The table below lists the lattice parameter a and band gap of 7 crystals of space group R-3 that contain oxygen, all calculated with PBEsol+D3(BJ) in SIESTA.

| crystal | a (Å) | band gap (eV) |
|---|---|---|
| ZnCdC2O6 | 4.801 | 3.41 |
| Al2O3 | 4.806 | 5.87 |
| CdGeO3 | 5.155 | 1.52 |
| ZnGeO3 | 5.002 | 2.34 |
| ZnSiO3 | 4.757 | 4.25 |
| MgGeO3 | 4.986 | 3.66 |
| ZnSnO3 | 5.329 | 1.30 |

The band gap ranges from 1.30 eV for ZnSnO3 to 5.87 eV for Al2O3. The lattice parameter a and the band gap broadly move in opposite directions. Where the lattice parameter a is larger, the band gap is usually smaller. A counterexample is provided by Al2O3, whose lattice parameter a of 4.806 Å is larger than the 4.801 Å of ZnCdC2O6, while its band gap of 5.87 eV is larger than that of ZnCdC2O6, which is 3.41 eV.